Calculations with r2SCAN+D3(BJ), run in VASP, provide the volume per atom and formation energy of the 11 crystals that contain tantalum below. The calculations do not produce the mean atomic mass. The formula alone determines it.

| crystal | structure | volume per atom (Å³) | formation energy (eV/atom) | mean atomic mass (u) |
|---|---|---|---|---|
| TaV2ReS8 | P2/m | 18.0 | -0.938 | 60 |
| TaMo3S8 | Imm2 | 18.2 | -1.098 | 60 |
| TaMoSeS3 | P3m1 | 19.3 | -1.074 | 75 |
| Ta3MoSeS7 | P3m1 | 19.4 | -1.165 | 79 |
| TaNbW2Se8 | P-6m2 | 21.3 | -0.769 | 106 |
| Ta3MoSe8 | Imm2 | 21.8 | -0.872 | 106 |
| TiTaTe2S2 | P-6m2 | 22.8 | -0.909 | 91 |
| TaAsI | P-6m2 | 23.8 | -0.214 | 128 |
| Zr3TaSe8 | P2/m | 24.5 | -1.390 | 91 |
| TaPtTe2Se2 | Pm | 24.7 | -0.472 | 132 |
| TaPt2Te6 | C2/m | 26.8 | -0.327 | 149 |

At -0.214 eV/atom, the formation energy of TaAsI is the highest in the table. The lowest formation energy belongs to Zr3TaSe8, with -1.390 eV/atom. The table shows a tendency for the mean atomic mass to be higher when the formation energy is higher. Compared with Zr3TaSe8, TaV2ReS8 has a higher formation energy (-0.938 eV/atom against -1.390 eV/atom) and still a mean atomic mass that is lower (60 u against 91 u). The mean formation energy is -0.569 eV/atom for the 3 crystals that contain tellurium and -0.940 eV/atom for all other entries.